## Calculated substitution energy, distance to the site's neighbours and change in volume per atom of sodium-doped crystals

The substitution energy, distance to the site's neighbours and change in volume per atom given here for 14 sodium-doped crystals are calculated values (SevenNet-l3i5, SevenNet).

| crystal | crystal structure | defect | substitution energy (eV) | mean distance to neighbours (Å) | change in volume (%) |
|---|---|---|---|---|---|
| LiNbO2 | P6_3/mmc | Na-doped, cell of 32 atoms | 0.69 | 2.240 | 2.021 |
| HfMoN2 | P-6m2 | Na-doped, cell of 36 atoms | 1.16 | 2.301 | −0.814 |
| Ta2O5 | Cmmm | Na-doped, cell of 28 atoms | 11.67 | 2.302 | 2.719 |
| Hf2TaNbN4 | P-6m2 | Na-doped, cell of 32 atoms | 2.16 | 2.321 | −0.443 |
| CaRuO3 | P6_322 | Na-doped, cell of 30 atoms | 3.25 | 2.454 | 0.665 |
| ZnS | wurtzite | Na-doped, cell of 36 atoms | 0.50 | 2.614 | 2.087 |
| MgIn2S4 | spinel | Na-doped, cell of 28 atoms | 1.14 | 2.641 | 1.786 |
| InP | zinc blende | Na-doped, cell of 32 atoms | 0.91 | 2.645 | 0.471 |
| SrF2 | fluorite | Na-doped, cell of 24 atoms | 6.80 | 2.654 | 2.743 |
| Li2FeCoP2 | P-4m2 | Na-doped, cell of 24 atoms | 0.69 | 2.831 | 2.908 |
| SrZrPI | R3m | Na-doped, cell of 28 atoms | 0.71 | 2.895 | −1.242 |
| Ca2Ge | I4/mmm | Na-doped, +1.5% biaxial strain in the (001) plane, cell of 24 atoms | 0.80 | 3.187 | −0.471 |
| Zr2Hf3Sn | Pmm2 | Na-doped, cell of 24 atoms | 2.17 | 3.232 | 0.641 |
| Ca4AlBi | P4mm | Na-doped, cell of 24 atoms | 0.59 | 3.532 | 0.602 |

The distance to the site's neighbours ranges from 2.240 Å for Na-doped LiNbO2 to 3.532 Å for Na-doped Ca4AlBi. The data give no indication of a systematic dependence of the distance to the site's neighbours on the substitution energy.

Grouping the table by whether the crystals contain oxygen gives a mean distance to the site's neighbours of 2.332 Å for those 3 crystals and 2.805 Å for the others. Although the substitution energy of Na-doped Hf2TaNbN4 (2.16 eV) is close to that of Na-doped Zr2Hf3Sn (2.17 eV), their distance to the site's neighbours differs markedly: 2.321 Å against 3.232 Å.

All defects are neutral, and their energies refer to atoms exchanged with the pure elements.